**Mean nearest-neighbour distance and work function in a set of films that contain titanium**

The mean nearest-neighbour distance and work function shown below were not measured but calculated, with PBEsol in GPAW, for 12 films that contain titanium.

| crystal | crystal structure | film | mean nearest-neighbour distance (Å) | work function (eV) |
|---|---|---|---|---|
| TiMoSi4(001) | P2/c | 8.9 Å | 2.4625 | 4.814 |
| TiIrSi2(010) | Pmc2_1 | 9.3 Å | 2.3896 | 4.811 |
| TiNbSi4(100) | Amm2 | 3.5 Å | 2.4662 | 4.700 |
| TiAlCoRh(110) | P4mm | 4.2 Å | 2.4219 | 4.645 |
| TiNiSiGe(100) | Pmn2_1 | 7.6 Å | 2.4194 | 4.334 |
| Ti3Al(0001) | P6_3/mmc | 9.2 Å | 2.7449 | 4.329 |
| HfTiSi2Ge2(100) | C2 | 4.3 Å | 2.5033 | 4.304 |
| TiMoN2(10-10) | P-3m1 | 9.8 Å | 2.0765 | 4.291 |
| Zr2TiCoSi4(100) | – | 7 Å, Co at the surface | 2.4420 | 4.195 |
| Ti2C(001) | Fd-3m | 8.5 Å | 2.0713 | 3.856 |
| TiCu(11-20) | WC type | 6.6 Å | 2.5352 | 3.628 |
| TiMoC(11-20) | P3m1 | 7.5 Å | 2.0429 | 3.598 |

If we sort the table by mean nearest-neighbour distance, Ti3Al(0001) comes out on top with 2.7449 Å, and TiMoC(11-20) sits at the bottom with 2.0429 Å. Knowing the work function of a crystal in this table does not tell us much about its mean nearest-neighbour distance, since the two show no clear relation here. Looking only at the work function, we could hardly tell Ti3Al(0001) (4.329 eV) from TiMoN2(10-10) (4.291 eV). Their mean nearest-neighbour distance, on the other hand, is clearly different, with 2.7449 Å and 2.0765 Å.